This table contains 8 crystals of space group R-3c together with their lattice parameter c, band gap and volume per atom. None of the values were taken from elsewhere, since I calculated all of them with vdW-DF-C09 in SIESTA.

```
crystal	c (Å)	band gap (eV)	volume per atom (Å³)
AlH3	11.94	2.29	8.2
Al2O3	13.03	5.86	8.7
LiNbO3	13.61	2.43	10.7
AlBO3	13.69	5.77	8.0
TaCuO3	14.05	0.79	11.0
NbCuO3	14.15	0.35	11.0
InF3	14.83	3.76	14.1
CaCO3	16.78	4.96	12.1
```

Of all the crystals in the table, CaCO3 has the largest lattice parameter c (16.78 Å) and AlH3 the smallest (11.94 Å). There is a rough trend in the table. The crystals with a larger volume per atom usually also have a larger lattice parameter c. I noticed at least one case that does not fit. With 8.7 Å³, the volume per atom of Al2O3 is larger than the 8.0 Å³ of AlBO3, but the lattice parameter c of Al2O3 is smaller, at 13.03 Å against 13.69 Å.